**Elastic constant C12, elastic constant C11 and entropy at 298 K of crystals of three elements**

Each of the 9 crystals of three elements in this table has its elastic constant C12, elastic constant C11 and entropy at 298 K given, calculated with PBEsol in Quantum ESPRESSO.

```
crystal     structure  C12 (GPa)  C11 (GPa)  entropy at 298 K (J/(K·mol of atoms))
GaBN2           P-4m2      61.17      528.2                                  10.00
Zr3TiH8        I4/mmm     153.71      178.3                                  10.75
LiMgN    half-Heusler      19.57      268.5                                  13.89
Li2InPd         F-43m      62.99       79.0                                  31.12
Li2InAu         F-43m      58.14       73.7                                  34.35
Y3PbC           Pm-3m      34.84      185.9                                  34.66
Ca2AsI           R-3m      20.18       69.7                                  39.68
RbLaSe2          R-3m      20.47       67.1                                  44.27
HfInAg2       Heusler     120.62      134.2                                  44.75
```

Crystals with a higher elastic constant C11 mostly have a lower entropy at 298 K. Li2InPd and Y3PbC are one counterexample. The elastic constant C11 of Y3PbC (185.9 GPa) is higher than that of Li2InPd (79.0 GPa), but the entropy at 298 K of Y3PbC (34.66 J/(K·mol of atoms)) is higher than that of Li2InPd (31.12 J/(K·mol of atoms)). The entropy at 298 K ranges from 10.00 J/(K·mol of atoms) for GaBN2 up to 44.75 J/(K·mol of atoms) for HfInAg2.